We run SevenNet with SevenNet-0 on 13 crystals that contain calcium and report their calculated Poisson's ratio, volume per atom and elastic constant C11 in the table.

| crystal | structure | Poisson's ratio | volume per atom (Å³) | C11 (GPa) |
|---|---|---|---|---|
| Ca6SnPbO2 | Fm-3m | 0.2605 | 23.0 | 77.71 |
| CaSe | rock salt | 0.2705 | 26.5 | 86.02 |
| CaHgSO | P6_3mc | 0.3192 | 20.5 | 103.06 |
| Ca2Eu2As2O | I4/mmm | 0.3095 | 24.0 | 104.77 |
| Ca3GeS | Pm-3m | 0.2961 | 29.2 | 110.69 |
| Ca3ZnS4 | Pm-3m | 0.2874 | 21.9 | 115.93 |
| Ca2ZnO3 | P-6m2 | 0.3436 | 15.1 | 117.61 |
| CaHgC2O6 | R-3 | 0.4130 | 12.8 | 122.50 |
| Ca6ZrO8 | Fm-3m | 0.2494 | 14.9 | 169.83 |
| CaSnO3 | R-3 | 0.3116 | 13.9 | 214.98 |
| CaCuO2 | P4/mmm | 0.2823 | 12.0 | 268.28 |
| Ca2TiRuO6 | Fm-3m | 0.3248 | 11.9 | 282.26 |
| CaNb2O6 | Fm-3m | 0.2899 | 14.1 | 413.24 |

Crystals with a larger volume per atom mostly have a lower elastic constant C11. Ca3GeS and Ca6SnPbO2 run against this tendency: Ca3GeS has the larger volume per atom of the two (29.2 Å³ against 23.0 Å³), yet its elastic constant C11, 110.69 GPa, is higher than that of Ca6SnPbO2, 77.71 GPa. At 413.24 GPa, the elastic constant C11 of CaNb2O6 exceeds that of every other crystal here, and at 77.71 GPa, the elastic constant C11 of Ca6SnPbO2 falls below all the rest.